## Calculated band gaps of crystals of space group P-1

Using GPAW with SCAN, I obtained band gaps for 6 crystals of space group P-1. These are listed in the table. For the structures, I used those obtained earlier by relaxation with PBEsol. The mean atomic mass is not a result of the calculations. It follows directly from the formula.

| crystal | mean atomic mass (u) | band gap (eV) |
|---|---|---|
| Ti2GeSnO8 | 35 | 2.07 |
| TiGeSn2O8 | 40 | 2.38 |
| Li4SnO4 | 23 | 3.09 |
| Si2GeSnO8 | 31 | 3.16 |
| Li4GeO4 | 18 | 4.57 |
| Li4SiO4 | 13 | 5.46 |

In most cases a higher mean atomic mass goes along with a smaller band gap. An exception is TiGeSn2O8: its mean atomic mass (40 u) is higher than that of Ti2GeSnO8 (35 u), yet its band gap (2.38 eV) is larger than that of Ti2GeSnO8 (2.07 eV). I separated the 3 crystals that contain lithium from the rest. Their mean band gap is 4.37 eV, that of the rest 2.54 eV.